Calculated densities of states near the Fermi level, crystals of space group P3m1

The following table holds densities of states near the Fermi level of 11 crystals of space group P3m1, as computed with revPBE in FLEUR MaX-R8.1. The structures come from an earlier relaxation with PBE, a different method from the one used here. Mean atomic mass needs no calculation. The formula fixes it.

```
crystal   mean atomic mass (u)  DOS within 0.2 eV of the Fermi level (states/eV per atom)
Al3NiPt                   66.9                                                        0.2
TaNb4CN4                  62.1                                                        0.3
Ge7Pb                     89.5                                                        0.1
Al3NiAg                   49.5                                                        0.2
TaSnPbC                  129.7                                                        0.6
In3CoCu                   93.4                                                        0.4
TaCr4CN4                  45.7                                                        0.6
FeNi                      57.3                                                        0.9
SiSnPbC                   91.5                                                        0.3
YTiO3                     37.0                                                        0.4
NiRu                      79.9                                                        1.4
```

Among these crystals, NiRu shows the highest density of states near the Fermi level (1.4 states/eV per atom), while Ge7Pb shows the lowest (0.1 states/eV per atom). The density of states near the Fermi level does not follow the mean atomic mass in any clear way here.